## A look at volume per atom, longitudinal speed of sound and shear modulus in crystals that contain nickel

None of the numbers below were measured. The volume per atom, longitudinal speed of sound and shear modulus of these 11 crystals that contain nickel were calculated with SevenNet-l3i5 in SevenNet.

```
crystal                  volume per atom (Å³)  longitudinal speed of sound (km/s)  shear modulus (GPa)
Ga2NiSe2S2 (C2)                        22.299                                3.70                17.46
In2Ni6BiSb (Pmm2)                      16.276                                3.87                21.83
HfNiGe (half-Heusler)                  17.017                                4.29                37.16
Mn3Zn4Ni (Cmmm)                        13.210                                4.88                42.62
Zr6NiGe2 (P-62m)                       19.931                                4.97                36.56
Ni3Pd3Si2Ge (P-6)                      13.109                                5.17                43.19
Ti4Ni4SiGe3 (Pm)                       13.826                                5.91                57.56
Co3Ni5Si8 (Pm)                         12.064                                6.25                45.26
V2CoNiSiGe (I2_12_12_1)                13.870                                6.47                39.12
CoNi3 (Cu3Au type)                     10.844                                6.47               103.17
Mn4FeNiB4 (C2/m)                        8.982                                6.53                81.06
```

There is a clear tendency here for a larger volume per atom to come with a lower shear modulus. Compare Ti4Ni4SiGe3 with Ni3Pd3Si2Ge. Ti4Ni4SiGe3 has a larger volume per atom, 13.826 Å³ against 13.109 Å³, and still its shear modulus, at 57.56 GPa, is higher than that of Ni3Pd3Si2Ge, at 43.19 GPa. Of all the crystals here, Ga2NiSe2S2 has the largest volume per atom (22.299 Å³) and Mn4FeNiB4 the smallest (8.982 Å³).